Net spin moment per atom and density of states near the Fermi level of crystals of space group C2/m

The net spin moment per atom and density of states near the Fermi level in the following table were computed in VASP 6.6.1 with rev-vdW-DF2, for 10 crystals of space group C2/m.

| crystal | net moment per atom (μB) | DOS within 0.2 eV of the Fermi level (states/eV per atom) |
|---|---|---|
| CoAuSn4 | 0.087 | 0.603 |
| MnBiTe3 | 0.000 | 0.301 |
| VFe2Se4 | 0.878 | 0.755 |
| CrPSe3 | 0.555 | 0.375 |
| FeNiI4 | 0.992 | 0.902 |
| FeCuCl4 | 0.833 | 0.608 |
| FeNiBr4 | 1.000 | 0.738 |
| MoSn2Se6 | 0.059 | 0.551 |
| MoSn2S6 | 0.079 | 0.455 |
| MnFeCl4 | 1.500 | 0.670 |

The density of states near the Fermi level ranges from 0.301 states/eV per atom for MnBiTe3 to 0.902 states/eV per atom for FeNiI4. There is a general tendency for the density of states near the Fermi level and the net spin moment per atom to rise together, though not in every case. VFe2Se4 and MnFeCl4 go against this. The density of states near the Fermi level of VFe2Se4 is higher (0.755 states/eV per atom against 0.670 states/eV per atom), but its net spin moment per atom is smaller than that of MnFeCl4 (0.878 μB against 1.500 μB).